A comparison of minimum direct gap, ionisation energy and electron affinity in films that contain aluminium

This table reports calculated minimum direct gap, ionisation energy and electron affinity for 11 films that contain aluminium. All values come from PBE calculations performed in Quantum ESPRESSO 7.5. The geometries were taken from an earlier relaxation with PBEsol.

```
crystal	crystal structure	film	minimum direct gap (eV)	ionisation energy (eV)	electron affinity (eV)
AlIn2N3(110)	–	11 Å, Al at the surface	0.51	5.24	4.9
AlP(110)	zinc blende	9.7 Å	1.30	5.72	4.7
Al2SbAs(11-20)	R3m	10.5 Å	0.99	4.96	4.5
Al2InP3(010)	Imm2	11.9 Å	1.74	5.53	4.4
AlInAsP(11-20)	R3m	8.1 Å	1.58	5.30	4.0
Al2TeC(11-20)	R3m	9.1 Å	0.61	4.40	3.9
AlGaInSb3(11-20)	P3m1	8.9 Å	1.09	4.65	3.9
AlAs(11-20)	wurtzite	10.0 Å	1.74	5.45	3.9
Al2O3(11-20)	R-3	9.6 Å	3.73	7.29	3.6
LaAlH6(11-20)	R-3m	9.7 Å	2.75	5.28	3.1
Al8In2O15(0001)	–	11 Å, In at the surface	2.06	4.50	2.4
```

- With a minimum direct gap of 3.73 eV, Al2O3(11-20) stands at the top of the set. AlIn2N3(110) stands at the bottom, with 0.51 eV.
- An inverse relation between electron affinity and minimum direct gap is apparent. Crystals whose electron affinity is larger generally have a smaller minimum direct gap, though not in every case.
- An exception is AlP(110). Its electron affinity (4.7 eV) is larger than that of Al2TeC(11-20) (3.9 eV), yet its minimum direct gap, 1.30 eV, is larger than the 0.61 eV of Al2TeC(11-20).